**Computed density and elastic constant C11 of crystals of space group R32**

We calculate the density and elastic constant C11 of 14 crystals of space group R32 with MACE-MPA-0, using MACE, and collect the results below.

| crystal | density (g/cm³) | C11 (GPa) |
|---|---|---|
| W2MoN3 | 14.21 | 726.7 |
| PtMo2 | 14.04 | 359.6 |
| HfHgO3 | 9.17 | 152.8 |
| Zr3CN | 6.61 | 313.3 |
| LiAgSb2O6 | 6.38 | 251.5 |
| AlInO3 | 5.81 | 331.6 |
| GaInSe3 | 5.76 | 84.5 |
| LaCo2BO6 | 5.55 | 163.0 |
| ScInO3 | 5.46 | 270.1 |
| LaCr2BO6 | 5.23 | 263.2 |
| AlGaO3 | 5.15 | 410.3 |
| AlGaSe3 | 5.14 | 106.4 |
| Ga3InB4O12 | 4.76 | 352.0 |
| ScGa3B4O12 | 4.21 | 350.0 |

- W2MoN3 has the highest density in the table, at 14.21 g/cm³, and ScGa3B4O12 the lowest, at 4.21 g/cm³.
- The table shows no clear relation between the elastic constant C11 and the density.
- The mean density is 5.75 g/cm³ over the 9 crystals that contain oxygen and 9.15 g/cm³ over the others.